**Crystals that contain zirconium and their calculated formation energy, mean nearest-neighbour distance, Young's modulus and Debye temperature**

The table below collects the formation energy, mean nearest-neighbour distance, Young's modulus and Debye temperature of 10 crystals that contain zirconium, all of which were calculated at the PBEsol level with the unnamed code.

```
crystal	structure	formation energy (eV/atom)	mean nearest-neighbour distance (Å)	Young's modulus (GPa)	elastic Debye temperature (K)
ZrNbC2	P4/nmm	-0.774	2.231	476.86	750
ZrHfTi2N4	Pmmm	-1.856	2.185	441.40	698
ZrPt8	I4/mmm	-0.513	2.779	257.61	296
Zr2HfAlN	Cmcm	-1.054	2.367	235.80	447
ZrNiGe	half-Heusler	-0.847	2.520	218.29	442
ZrTi3Co4Sb4	P-43m	-0.729	2.532	209.32	418
Zr3TiRe8	P3m1	-0.304	2.717	199.97	289
ZrTiGe	Cmcm	-0.688	2.656	170.96	404
Li5ZrAs2N	P4/mmm	-0.781	2.240	113.07	482
ZrS2	Pca2_1	-1.546	2.514	109.53	381
```

Taken together, the entries show the Debye temperature falling as the mean nearest-neighbour distance grows in most cases, so that a larger mean nearest-neighbour distance mostly goes with a lower Debye temperature. One departure from the trend concerns ZrTi3Co4Sb4 and ZrS2. Although the mean nearest-neighbour distance of ZrTi3Co4Sb4 is larger, at 2.532 Å compared with 2.514 Å, its Debye temperature is higher, 418 K against 381 K.

The comparison of ZrNbC2 and Li5ZrAs2N is instructive: their mean nearest-neighbour distances, 2.231 Å and 2.240 Å, nearly coincide, yet their Debye temperatures of 750 K and 482 K are clearly apart. Zr3TiRe8 has the lowest Debye temperature in the table, 289 K, whereas that of ZrNbC2, 750 K, is the highest.